The following table gives the maximum atomic spin moment and maximum gap near the Fermi level for 10 point defects in crystals that contain yttrium. Every entry is the result of a PBE calculation performed with CP2K 2026.2.

| crystal | crystal structure | defect | max. spin moment of an atom (μB) | max. gap near the Fermi level (eV) |
|---|---|---|---|---|
| YAgF4 | R-3m | Ag vacancy, cell of 23 atoms | 0.2 | 2.940 |
| YInO3 | R32 | P-doped, cell of 30 atoms | 0.8 | 0.326 |
| YTaO4 | P2/c | Y-on-Ta antisite, cell of 24 atoms | 0.6 | 3.590 |
| YAlO3 | P3m1 | 4.76% N | 0.8 | 1.794 |
| CsCaYTe3 | Cmcm | Bi-doped, cell of 36 atoms | 0.7 | 1.025 |
| NaYF4 | R-3m | Ti-doped, cell of 24 atoms | 1.0 | 4.070 |
| LuYTa2O8 | P2 | Ta vacancy (site 2 of 2), cell of 23 atoms | 0.3 | 2.451 |
| Y4AsClO4 | P2/m | Y vacancy (site 2 of 2), cell of 29 atoms | 0.4 | 0.955 |
| YAuO2 | P6_3/mmc | F-doped, −1.5% biaxial strain in the (0001) plane, cell of 32 atoms | 0.6 | 1.307 |
| YScAl4N6 | Cm | 5.56% C | 0.7 | 1.679 |

Of the crystals in the table, Ti-doped NaYF4 has the largest maximum atomic spin moment, 1.0 μB, and the Ag vacancy in YAgF4 the smallest, 0.2 μB. Between maximum gap near the Fermi level and maximum atomic spin moment the table shows no evident connection.